Results for crystals that contain aluminium: density of states near the Fermi level, mean nearest-neighbour distance and density

For 8 crystals that contain aluminium, density of states near the Fermi level, mean nearest-neighbour distance and density were calculated with N12 in VASP. The table sums up what came out.

| crystal | structure | DOS within 0.2 eV of the Fermi level (states/eV per atom) | mean nearest-neighbour distance (Å) | density (g/cm³) |
|---|---|---|---|---|
| Ti5Al4Cu | P4/mmm | 0.865 | 2.76 | 4.40 |
| Sc3Al3Ga2Ni | P-62m | 0.311 | 2.60 | 4.58 |
| Sc3Al3Ga2Ru | P-62m | 0.550 | 2.64 | 4.90 |
| Sc3Al3Ga2Pt | P-62m | 0.271 | 2.65 | 5.90 |
| Sc3Al3Ga2Ir | P-62m | 0.376 | 2.64 | 5.90 |
| Al4Ni5Cu | P4/mmm | 0.437 | 2.45 | 6.75 |
| MgAl2AgAu2 | P-3m1 | 0.261 | 2.70 | 9.59 |
| Al4CuIr5 | P4/mmm | 0.246 | 2.55 | 14.22 |

In most cases a higher density of states near the Fermi level goes along with a lower density. Al4Ni5Cu goes against this: its density of states near the Fermi level is higher than that of Sc3Al3Ga2Ni (0.437 states/eV per atom against 0.311 states/eV per atom), yet its density is higher (6.75 g/cm³ against 4.58 g/cm³). Al4CuIr5 comes out on top for density with 14.22 g/cm³, while Ti5Al4Cu sits at the bottom with 4.40 g/cm³. Crystals that contain gallium (4 of them) average 5.32 g/cm³ in density, compared with 8.74 g/cm³ for the remainder.